Here we summarize PBEsol calculations in Quantum ESPRESSO of the volume per atom, formation energy and band gap for 11 crystals of space group C2. The mean atomic mass is included for reference and follows from the formula, not from any calculation.

| crystal | volume per atom (Å³) | mean atomic mass (u) | formation energy (eV/atom) | band gap (eV) |
|---|---|---|---|---|
| Li4ZrTiO6 | 9.239 | 21.90 | -2.77 | 3.0 |
| Ti4GeSnO12 | 17.682 | 31.93 | -2.50 | 3.6 |
| V2ZnCdO7 | 12.914 | 35.61 | -2.02 | 2.4 |
| YScN2 | 12.751 | 40.47 | -1.93 | 0.0 |
| Sc2Cu2SeS3 | 20.944 | 49.02 | -1.12 | 1.1 |
| TaNb2CN2 | 10.816 | 67.80 | -1.02 | 0.0 |
| Al2GaIn2N5 | 12.416 | 42.34 | -0.70 | 1.4 |
| MgCu2GeSe2S2 | 20.484 | 55.76 | -0.55 | 0.4 |
| ZrTaSi2Ge2 | 15.872 | 78.93 | -0.52 | 0.0 |
| HfTi | 19.201 | 113.18 | 0.02 | 0.0 |
| TaNb3Bi4 | 22.427 | 161.95 | 0.31 | 0.0 |

Of all the crystals listed, TaNb3Bi4 has the highest formation energy (0.31 eV/atom) and Li4ZrTiO6 the lowest (-2.77 eV/atom). Crystals with a higher mean atomic mass mostly have a higher formation energy as well, though the trend is not strict. The trend does not hold for Sc2Cu2SeS3 and Al2GaIn2N5. With 49.02 u against 42.34 u, Sc2Cu2SeS3 has the higher mean atomic mass, and still its formation energy, at -1.12 eV/atom, is lower than that of Al2GaIn2N5, at -0.70 eV/atom.